## Films that contain strontium: calculated mean nearest-neighbour distance and work function

All values of mean nearest-neighbour distance and work function in the table refer to 10 films that contain strontium and were computed with GPAW at the PBEsol level.

| crystal | crystal structure | film | mean nearest-neighbour distance (Å) | work function (eV) |
|---|---|---|---|---|
| SrHf5(110) | P2/m | 11.1 Å | 2.93 | 2.891 |
| Ba3Sr2Si5(001) | – | 10 Å, Sr at the surface | 2.86 | 3.016 |
| Sr2Sn3Bi3(111) | – | 12 Å, Sn at the surface | 3.30 | 3.414 |
| SrBi3(111) | – | 12 Å, Bi at the surface | 3.38 | 3.742 |
| SrPd2As2(100) | I4/mmm | 6.5 Å | 2.61 | 3.907 |
| SrCu2O3(100) | Pmmn | 5.9 Å | 2.00 | 4.122 |
| SrAg2As2(100) | P4/nmm | 8.8 Å | 2.74 | 4.129 |
| SrNi2As2(101) | – | 8 Å, As at the surface | 2.43 | 4.429 |
| SrCo2P2(101) | I4/mmm | 3.5 Å | 2.32 | 4.573 |
| SrCo2Ge2(101) | I4/mmm | 3.7 Å | 2.42 | 4.629 |

Across the table, the work function generally runs opposite to the mean nearest-neighbour distance: where the mean nearest-neighbour distance is larger, the work function is usually smaller. For SrBi3(111) and SrHf5(110) the tendency does not hold. With 3.38 Å, the mean nearest-neighbour distance of SrBi3(111) is larger than the 2.93 Å of SrHf5(110), yet its work function, 3.742 eV, is larger than 2.891 eV. Among the crystals in the table, SrCo2Ge2(101) has the largest work function (4.629 eV), whereas SrHf5(110) has the smallest (2.891 eV).